The bulk modulus, volume per atom and maximum zone-centre phonon frequency without LO shift of 18 crystals that contain aluminium are given in the table. All of them were obtained from calculations with PBEsol in the unnamed plane-wave code.

| crystal | bulk modulus (GPa) | volume per atom (Å³) | max. phonon at Γ, no LO shift (cm⁻¹) |
|---|---|---|---|
| Ti6AlInC2 (P4/mmm) | 161.45 | 14.486 | 687 |
| Nb6AlSnC2 (Fm-3m) | 200.60 | 15.784 | 664 |
| Al2PN (P3m1) | 116.82 | 14.941 | 643 |
| AlIn3Sb3N (P3m1) | 51.08 | 28.032 | 500 |
| Hf2Al3Pd (R-3m) | 141.59 | 16.676 | 475 |
| AlGa2In2P5 (I-4m2) | 77.29 | 22.169 | 431 |
| La2Al3Pb (Pmm2) | 63.73 | 25.681 | 400 |
| Al3NiCu (P3m1) | 130.00 | 13.941 | 386 |
| TiAl3 (Cu3Au type) | 112.09 | 15.388 | 352 |
| AlCuPt (P3m1) | 170.84 | 13.823 | 349 |
| La2AlSi (Amm2) | 57.10 | 26.333 | 342 |
| AlIn2BiAs2 (Cm) | 51.29 | 29.042 | 335 |
| Ti2AlCu (P3m1) | 118.24 | 15.113 | 323 |
| AlIn6Sb4P3 (R3m) | 51.71 | 29.733 | 316 |
| NaMg2AlTe4 (I-42m) | 30.88 | 33.506 | 310 |
| AlIn5Sb4As2 (Cm) | 47.86 | 31.372 | 301 |
| Zn2AlCu5 (I4/mmm) | 144.29 | 12.132 | 301 |
| GaAlSb2 (P4/mmm) | 66.86 | 23.079 | 210 |

- Nb6AlSnC2 has the highest bulk modulus in the table, at 200.60 GPa. The lowest bulk modulus belongs to NaMg2AlTe4, at 30.88 GPa.
- As a rough guide, the crystals whose volume per atom is larger are mostly the ones whose bulk modulus is lower.
- The tendency does not hold for Nb6AlSnC2 and Al3NiCu. Although Nb6AlSnC2 has a larger volume per atom (15.784 Å³ against 13.941 Å³), its bulk modulus (200.60 GPa) is higher than that of Al3NiCu (130.00 GPa).
- Among the 4 crystals that contain antimony, the bulk modulus averages 54.38 GPa, while the other crystals average 112.59 GPa.